Using VASP and MS1, we obtained the density of states near the Fermi level, density and volume per atom of 15 crystals that contain aluminium, listed in the table that follows.

```
crystal	structure	DOS within 0.2 eV of the Fermi level (states/eV per atom)	density (g/cm³)	volume per atom (Å³)
TiAl	P4/mmm	0.75	3.84	16.2
Ti2AlMo	P4/mmm	0.64	5.63	16.1
Al2PtIr	Heusler	0.59	13.26	13.8
AlMo	Cmmm	0.53	6.74	15.1
Al2CoIr	Heusler	0.42	10.16	12.5
NbAl	Cmmm	0.42	5.97	16.7
TaAl	Cmmm	0.35	10.52	16.4
Al3Ni2Ru	P4/mmm	0.32	6.72	12.3
AlPd	CsCl type	0.31	7.84	14.1
Al2RhIr	Heusler	0.31	10.93	13.3
Al2CoRu	Heusler	0.30	7.19	12.4
Al3Co2Ru	P4/mmm	0.27	6.89	12.0
AlCu3	Fm-3m	0.26	7.55	12.0
Al2RhRu	Heusler	0.26	8.13	13.2
Al3Cu2Ru	P4/mmm	0.18	6.55	13.1
```

The density of states near the Fermi level ranges from 0.18 states/eV per atom for Al3Cu2Ru to 0.75 states/eV per atom for TiAl. Crystals with a larger volume per atom mostly show a higher density of states near the Fermi level too, although not every pair need follow this. Compare TaAl and Al2PtIr. TaAl has the larger volume per atom, 16.4 Å³ against 13.8 Å³, yet the density of states near the Fermi level of TaAl, at 0.35 states/eV per atom, is lower than the 0.59 states/eV per atom of Al2PtIr. Another case runs against the tendency as well. Although the volume per atom of AlPd (14.1 Å³) is larger than that of Al2CoIr (12.5 Å³), the density of states near the Fermi level of AlPd is lower than that of Al2CoIr, with 0.31 states/eV per atom against 0.42 states/eV per atom. The mean density of states near the Fermi level is 0.27 states/eV per atom among the 5 entries that contain ruthenium and 0.46 states/eV per atom among those that do not.